### Density of states near the Fermi level and change in volume per atom of hafnium-doped crystals

Calculated values of the density of states near the Fermi level and change in volume per atom are reported for 10 hafnium-doped crystals. All calculations were performed with VASP at the r2SCAN level.

```
crystal     crystal structure                      defect  DOS within 0.4 eV of the Fermi level (states/eV per atom)  change in volume (%)
VB2                    P6/mmm  Hf-doped, cell of 24 atoms                                                       0.38                  3.78
Ti3NbAl2C2               P3m1  Hf-doped, cell of 32 atoms                                                       0.37                  0.93
Ti                        hcp  Hf-doped, cell of 36 atoms                                                       1.15                  0.84
Nb2C                CdI2 type  Hf-doped, cell of 27 atoms                                                       0.44                  0.66
MgZn2             cubic Laves  Hf-doped, cell of 24 atoms                                                       0.29                  0.13
ZrAlNi                  P-62m  Hf-doped, cell of 27 atoms                                                       0.49                 -0.30
ZrTiC2                   R-3m  Hf-doped, cell of 28 atoms                                                       0.14                 -0.38
UReB4                    Cmmm  Hf-doped, cell of 24 atoms                                                       0.54                 -1.43
YSi2                 I4_1/amd  Hf-doped, cell of 30 atoms                                                       0.40                 -1.49
ThAu                     Cmcm  Hf-doped, cell of 24 atoms                                                       0.93                 -2.07
```

Among the crystals listed, Hf-doped VB2 exhibits the largest change in volume per atom, at 3.78 %, while Hf-doped ThAu exhibits the smallest, at -2.07 %. No clear relation between change in volume per atom and density of states near the Fermi level is apparent in this set.